### How crystals that contain phosphorus compare in density of states near the Fermi level and density of states at the Fermi level

Calculations with PBE in VASP 6.6.1 supply the density of states near the Fermi level and density of states at the Fermi level of 8 crystals that contain phosphorus, which the following table sets side by side.

| crystal | structure | DOS within 0.2 eV of the Fermi level (states/eV per atom) | DOS at the Fermi level (states/eV per atom) |
|---|---|---|---|
| Ga2SbP | P3m1 | 0.06 | 0.06 |
| Ga2PN | P3m1 | 0.08 | 0.10 |
| Ga2In2Sb3P | R3m | 0.09 | 0.11 |
| YP | rock salt | 0.11 | 0.10 |
| ScP | rock salt | 0.13 | 0.13 |
| HfMoP2 | Imm2 | 0.20 | 0.15 |
| Au4GePbP4 | Amm2 | 0.33 | 0.33 |
| Au4SnPbP4 | Amm2 | 0.34 | 0.34 |

Crystals with a higher density of states near the Fermi level mostly have a higher density of states at the Fermi level as well. With a density of states near the Fermi level of 0.11 states/eV per atom, YP outranks Ga2In2Sb3P at 0.09 states/eV per atom. Its density of states at the Fermi level, however, comes out lower: 0.10 states/eV per atom for YP against 0.11 states/eV per atom for Ga2In2Sb3P. The density of states at the Fermi level ranges from 0.06 states/eV per atom for Ga2SbP up to 0.34 states/eV per atom for Au4SnPbP4. On average, the density of states at the Fermi level comes to 0.09 states/eV per atom for the 3 crystals that contain gallium and to 0.21 states/eV per atom for the rest.